## Table of mean nearest-neighbour distance and surface energy for films with (100) faces

Each of the 11 films with (100) faces in the table was calculated with PET-OMAD-S in UPET 0.3.1, and the columns give the resulting mean nearest-neighbour distance and surface energy.

| crystal | crystal structure | film | mean nearest-neighbour distance (Å) | surface energy (J/m²) |
|---|---|---|---|---|
| GaAlAs2(100) | P-4m2 | 6.1 Å | 2.45 | 0.74 |
| TiZnTe4(100) | P2/m | 11.8 Å | 2.72 | 0.03 |
| HfTiSi2(100) | Pmn2_1 | 5.5 Å | 2.49 | 2.05 |
| PdPtSi2(100) | Pmn2_1 | 7.1 Å | 2.38 | 1.63 |
| Ga5SbAs4(100) | Imm2 | 8.2 Å | 2.46 | 0.59 |
| Pt2SiGe(100) | Pmma | 7.5 Å | 2.46 | 0.72 |
| Ta4WC5(100) | I4/m | 3.5 Å | 2.08 | 2.51 |
| TiW2(100) | Fmmm | 6.3 Å | 2.62 | 3.35 |
| AlGaInN3(100) | C2/m | 15.0 Å | 2.04 | 2.06 |
| TiTaSi4(100) | Amm2 | 8.8 Å | 2.48 | 2.01 |
| WSiGe(100) | Cmmm | 7.0 Å | 2.57 | 1.94 |

The highest surface energy in the table belongs to TiW2(100) (3.35 J/m²), the lowest to TiZnTe4(100) (0.03 J/m²). The mean nearest-neighbour distance does not follow the surface energy in any clear way here. The 3 crystals that contain tungsten have a mean surface energy of 2.60 J/m², the others a mean of 1.23 J/m².